# Formation energy and band gap on the k-point mesh of crystals of space group Cmmm that contain oxygen

Listed below are the formation energy and band gap on the k-point mesh of 15 crystals of space group Cmmm that contain oxygen, as calculated with PBE+U in VASP. A gap below 0.1 eV counts as zero.

```
crystal       formation energy (eV/atom)  gap on the k-point mesh (eV)
LiFe5O4F8                         -2.365                          2.37
Sr4VMnO8                          -2.875                          1.01
V2PtO6                            -1.963                          0.86
K2YV5O15                          -2.469                          0.29
Sr4Tm2Fe7O15                      -2.384                          0.14
Sr4ZrMn3O12                       -2.764                          0.00
La4CoCuO8                         -3.074                          0.00
BaHoMn2O6                         -2.709                          0.00
Ba2MnCu2O5                        -1.944                          0.00
Ba2YMn4O8                         -2.541                          0.00
BaLuMn2O6                         -2.692                          0.00
KNi4O5F                           -1.029                          0.00
NiIrO4                            -1.192                          0.00
Ba2VCu2O5                         -1.991                          0.00
Cr2FePtO6                         -1.752                          0.00
```

In this table, band gap on the k-point mesh and formation energy show no clear relation. These results say nothing about whether each crystal can be made. A number of them exist only on paper.